For 7 crystals of three elements, the density, band gap and volume per atom given below were obtained from AM05 calculations carried out in VASP 6.6.1. Unlike the other columns, the mean atomic mass is determined by the formula alone and was not calculated.

\begin{tabular}{lrrrrr}
\hline
crystal & structure & density (g/cm³) & band gap (eV) & mean atomic mass (u) & volume per atom (Å³) \\
\hline
NbAlRu2 & P4/mmm & 9.3 & 0.00 & 81 & 14.306 \\
HfSiC2 & P3m1 & 7.4 & 1.22 & 58 & 12.924 \\
ScB3N4 & P-43m & 3.6 & 2.80 & 17 & 7.730 \\
Rb2NiTe2 & Immm & 4.8 & 0.40 & 97 & 33.629 \\
NbV5Sn2 & P-4m2 & 7.9 & 0.00 & 73 & 15.396 \\
BaRh2As2 & I4/mmm & 7.9 & 0.00 & 99 & 20.657 \\
SnSiO4 & Pnc2 & 5.9 & 2.45 & 35 & 9.810 \\
\hline
\end{tabular}

Density and band gap are negatively correlated in this set: crystals whose density is higher mostly have a smaller band gap. Compared with Rb2NiTe2, HfSiC2 combines a higher density (7.4 g/cm³ versus 4.8 g/cm³) with a larger band gap (1.22 eV versus 0.40 eV), contrary to the tendency stated above.